Results for crystals that contain lanthanum: elastic constant C44 and bulk modulus

The following table contains 15 crystals that contain lanthanum. For each, the elastic constant C44 and bulk modulus were computed with MACE-MPA-0+D3(BJ) in MACE.

| crystal | structure | C44 (GPa) | bulk modulus (GPa) |
|---|---|---|---|
| LaTaSn2O6 | R-3 | 40 | 79 |
| LaYScAlO6 | R3 | 79 | 168 |
| LaScAl2O6 | P4/mmm | 104 | 207 |
| LaAl2BiO6 | P-3m1 | 109 | 157 |
| LaSc2GaO6 | R3 | 63 | 156 |
| KLaHfSnO6 | P4/mmm | 75 | 165 |
| LaLuAl2O6 | P-3m1 | 124 | 158 |
| LaAlTe3 | P3m1 | 13 | 21 |
| La2GeBr2 | R-3m | 4 | 20 |
| LaSc2RuO6 | R3 | 46 | 131 |
| LaTaGe2O8 | I-4m2 | 61 | 181 |
| La2GeCl2 | R-3m | 12 | 30 |
| LaInTe3 | P3m1 | 12 | 33 |
| La2AlGaO6 | R-3 | 92 | 188 |
| La2GeI2 | R-3m | 9 | 26 |

As a rule, the crystals whose elastic constant C44 is higher are also those whose bulk modulus is higher. The tendency is not without exceptions. The tendency does not hold for LaAl2BiO6 and LaTaGe2O8: with 109 GPa the elastic constant C44 of LaAl2BiO6 is higher than the 61 GPa of LaTaGe2O8, while the bulk modulus of LaAl2BiO6, 157 GPa, is lower than that of LaTaGe2O8, 181 GPa. The elastic constant C44 does not follow a monotonic course in the series La2GeCl2 12 GPa, La2GeBr2 4 GPa, La2GeI2 9 GPa, even though only one element varies, down a group of the periodic table.